This table gives the volumes per atom of 10 crystals of two elements as calculated with PBE in VASP. Unlike the other columns, the mean atomic mass needs no calculation. It is fixed by the chemical formula.

```
crystal     structure  mean atomic mass (u)  volume per atom (Å³)
ZnTl4          I4/mmm                   177                  33.0
W3Mo           P4/mmm                   162                  16.1
AlOs3      Cu3Au type                   149                  14.4
HfBr           P4/mmm                   129                  20.4
SnTe3        P6_3/mmc                   125                  28.9
Sn2C           I4/mcm                    83                  19.7
SeF         rock salt                    49                  17.5
Al2Ga    antifluorite                    41                  19.4
Rb2H3          P6/mmm                    35                  35.6
ZnH2           P4/mmm                    22                   9.0
```

The largest volume per atom in this set belongs to Rb2H3 (35.6 Å³) and the smallest to ZnH2 (9.0 Å³). For this set of crystals, knowing the volume per atom says little about the mean atomic mass.